I ran CHGNet 0.3.0 calculations in the chgnet package for 13 crystals that contain fluorine and collected their density and mean nearest-neighbour distance in the table below. Unlike the calculated columns, the mean atomic mass needs nothing beyond the formula.

```
crystal,structure,density (g/cm³),mean nearest-neighbour distance (Å),mean atomic mass (u)
K2MgCrF6,I4/mmm,3.095,2.191,26.8
Ni2PF,R-3m,6.304,2.272,41.8
MgF2,P6_222,1.582,1.880,20.8
Li2MnF5,C2/c,3.042,1.922,20.5
K2NiF6,Fm-3m,3.012,2.049,27.9
SrF2,fluorite,4.146,2.537,41.9
ZnSnPF,P4/mmm,5.080,2.365,58.5
TiF3,ReO3 type,2.827,1.975,26.2
Cs2AgSbF6,Fm-3m,4.939,2.455,60.9
VF2,rutile,3.732,2.117,29.6
MgCd3F8,Pm-3m,5.425,2.279,42.8
InF3,R-3c,4.703,2.108,43.0
NiF2,rutile,4.638,2.016,32.2
```

Ni2PF has the highest density in the table, at 6.304 g/cm³, and MgF2 the lowest density, at 1.582 g/cm³. The data show a positive link between mean atomic mass and density, although some crystals may not follow it. I find that Cs2AgSbF6 and Ni2PF break the tendency. Cs2AgSbF6 has the higher mean atomic mass (60.9 u to 41.8 u), while its density, 4.939 g/cm³, is lower than that of Ni2PF, 6.304 g/cm³. The lower density of Cs2AgSbF6 comes from the space its atoms occupy. Its volume per atom is 20.490 Å³, compared with 11.022 Å³ for Ni2PF, and that outweighs the heavier atoms. The mean atomic mass of Ni2PF, 41.8 u, is close to that of SrF2, 41.9 u. Their densities are not close: 6.304 g/cm³ for Ni2PF and 4.146 g/cm³ for SrF2.

These results say nothing about whether each crystal can be made. Some of the listed ones exist only on paper.